The table below gives the electronic permittivity and lattice parameter a of 8 crystals of space group Fm-3m, calculated with LDA in VASP. The column for mean atomic mass follows from each formula alone and is independent of the calculations.

| crystal | electronic relative permittivity | mean atomic mass (u) | a (Å) |
|---|---|---|---|
| BaCaLi2H6 | 5.63 | 20 | 7.466 |
| Sr2ZrTiO6 | 5.34 | 41 | 7.962 |
| K2TaNbO6 | 5.95 | 45 | 7.919 |
| Cs2RbYF6 | 2.32 | 55 | 9.389 |
| SrZr2PbO6 | 5.78 | 57 | 8.217 |
| Ba2ZrPbO6 | 5.09 | 67 | 8.381 |
| SrHf2PbO6 | 5.58 | 75 | 8.143 |
| Rb2TeBr6 | 4.88 | 86 | 10.431 |

The highest electronic permittivity in the table belongs to K2TaNbO6 (5.95). The lowest electronic permittivity belongs to Cs2RbYF6 (2.32). There is a general tendency for the lattice parameter a to be smaller where the electronic permittivity is higher, although the pattern is not strict. An exception is SrZr2PbO6 compared with Sr2ZrTiO6: although the electronic permittivity of SrZr2PbO6 is higher (5.78 against 5.34), its lattice parameter a is larger (8.217 Å against 7.962 Å). A mean electronic permittivity of 5.55 is found for the 5 crystals that contain oxygen, and one of 4.28 for those that do not.